# Table of Young's modulus, density and elastic constant C13: crystals of four elements

Calculated with PET-MAD-S 1.6 in UPET: Young's modulus, density and elastic constant C13 of 13 crystals of four elements.

\begin{tabular}{lrrrr}
\hline
crystal & structure & Young's modulus (GPa) & density (g/cm³) & C13 (GPa) \\
\hline
TiNb4C2N3 & R-3m & 302 & 7.44 & 207.25 \\
Nb2MoCN2 & P3m1 & 464 & 8.23 & 111.96 \\
MgV3Cu3Pd & P4mm & 126 & 7.26 & 111.55 \\
Ti2NbCN2 & I4/mmm & 400 & 6.21 & 109.67 \\
WMoSi2Ge2 & P4mm & 364 & 9.41 & 83.80 \\
Li2ZrWO6 & R3 & 190 & 5.99 & 76.07 \\
GaIn2Sb2N & P3m1 & 58 & 5.96 & 39.86 \\
SrAlS2F & P4/mmm & 152 & 3.72 & 38.66 \\
MgCdTeSe & P3m1 & 36 & 4.59 & 27.64 \\
Mg2Pb2As3P & R3m & 52 & 5.20 & 23.73 \\
Ba3ZnP2S & P4/mmm & 43 & 4.06 & 11.48 \\
K3Li3AsP & R3m & 17 & 1.85 & 10.85 \\
BSbAsP & R3m & 70 & 5.15 & 6.37 \\
\hline
\end{tabular}

Of all entries, TiNb4C2N3 shows the highest elastic constant C13 (207.25 GPa) and BSbAsP the lowest (6.37 GPa). As a rule, where the density is higher, the elastic constant C13 is higher too. BSbAsP and SrAlS2F go against this. BSbAsP has the higher density (5.15 g/cm³ against 3.72 g/cm³), yet its elastic constant C13 is lower: 6.37 GPa against 38.66 GPa.